## Density of states near the Fermi level and maximum atomic spin moment of point defects in crystals that contain nickel

Listed below are 6 point defects in crystals that contain nickel with their density of states near the Fermi level and maximum atomic spin moment, as computed with PBE in SIESTA. Structural relaxation preceded these calculations and was performed with LDA.

\begin{tabular}{lrrrr}
\hline
crystal & crystal structure & defect & DOS within 0.4 eV of the Fermi level (states/eV per atom) & max. spin moment of an atom (μB) \\
\hline
NiPd & R-3m & 12.5\% Al & 1.231 & 0.8 \\
Co3Ni3Pt2 & P-4m2 & 16.7\% Cu, +0.8\% biaxial strain in the (001) plane & 1.155 & 1.8 \\
FeCoNi & Imm2 & B interstitial, cell of 28 atoms & 1.048 & 2.5 \\
MnNiP & P-62m & C-doped, cell of 27 atoms & 0.609 & 2.5 \\
Li2FeNiO4 & I-4m2 & Fe-on-Li antisite (site 1 of 2), cell of 32 atoms & 0.604 & 2.7 \\
NiCu9Pt2 & P4/mmm & 5.56\% Mn & 0.404 & 3.6 \\
\hline
\end{tabular}

In general, the maximum atomic spin moment is smaller where the density of states near the Fermi level is higher. NiCu9Pt2 with 5.56% Mn has the largest maximum atomic spin moment in the table, 3.6 μB. The smallest value, 0.8 μB, belongs to NiPd with 12.5% Al.